### Comparison of distance to the site's neighbours and change in volume per atom across point defects in crystals that contain antimony

The table below lists the distance to the site's neighbours and change in volume per atom of 9 point defects in crystals that contain antimony, as calculated with PBEsol in the unnamed plane-wave code.

| crystal | crystal structure | defect | mean distance to neighbours (Å) | change in volume (%) |
|---|---|---|---|---|
| GaInSb2 | R3m | Pb-doped, cell of 32 atoms | 2.9094 | 1.30 |
| Ga6Sb3As2P | Cm | Te-doped, cell of 24 atoms | 2.7213 | 1.29 |
| AlSb | zinc blende | Pb-doped, cell of 54 atoms | 2.9137 | 1.27 |
| EuZn2Sb2 | P-3m1 | Cu-doped, −2% biaxial strain in the (0001) plane, cell of 30 atoms | 2.6348 | −0.25 |
| Na2BiSbO4 | C2 | F-doped, cell of 32 atoms | 2.3476 | −0.47 |
| InSb | zinc blende | Mo-doped, cell of 32 atoms | 2.6194 | −1.11 |
| AlGaInSb3 | Cm | Ge-doped, cell of 36 atoms | 2.5370 | −1.21 |
| ZnSnSb2 | I-42d | Al-doped, cell of 40 atoms | 2.6729 | −1.46 |
| CdSbO3 | R3 | Al-doped, cell of 40 atoms | 2.0183 | −2.84 |

Of the crystals listed, Pb-doped GaInSb2 has the largest change in volume per atom (1.30 %), while Al-doped CdSbO3 has the smallest change in volume per atom (−2.84 %). If the crystals are compared pairwise, the one with the larger distance to the site's neighbours mostly also has the larger change in volume per atom. If Al-doped ZnSnSb2 is compared with F-doped Na2BiSbO4, the tendency is seen to be reversed. The distance to the site's neighbours of Al-doped ZnSnSb2 (2.6729 Å) is larger than that of F-doped Na2BiSbO4 (2.3476 Å), whereas its change in volume per atom (−1.46 %) is smaller than that of F-doped Na2BiSbO4 (−0.47 %). Averaged over the 3 crystals that contain gallium, the change in volume per atom comes to 0.46 %, against −0.81 % for the crystals that do not.